Volume per atom, Poisson's ratio and shear modulus of crystals that contain zinc

The volume per atom, Poisson's ratio and shear modulus given below for 8 crystals that contain zinc were obtained from PET-OMat-S calculations performed with UPET 0.3.1.

| crystal | volume per atom (Å³) | Poisson's ratio | shear modulus (GPa) |
|---|---|---|---|
| Li3Zn (Fm-3m) | 16.3 | 0.3449 | 7.8 |
| MgZnCd4Te6 (Cm) | 34.8 | 0.3278 | 13.9 |
| ZnCd3Te3Se (R3m) | 33.0 | 0.3263 | 15.0 |
| LaZnCu (Imm2) | 21.3 | 0.3681 | 15.6 |
| ZnAu (CsCl type) | 16.2 | 0.4224 | 17.9 |
| TiMnZnPb (Pmm2) | 17.9 | 0.3311 | 25.8 |
| NaScZn4As4 (P2/m) | 20.1 | 0.2555 | 34.2 |
| ZnNi2Si (Heusler) | 11.5 | 0.3857 | 42.2 |

There is a general tendency for the Poisson's ratio to decrease as the volume per atom increases. MgZnCd4Te6 and NaScZn4As4 depart from this trend: MgZnCd4Te6 has the larger volume per atom (34.8 Å³ against 20.1 Å³), yet its Poisson's ratio is higher (0.3278 against 0.2555). Li3Zn and ZnAu have almost the same volume per atom (16.3 Å³ and 16.2 Å³) but clearly different values of Poisson's ratio (0.3449 and 0.4224). The values of Poisson's ratio span the interval between 0.2555, for NaScZn4As4, and 0.4224, for ZnAu.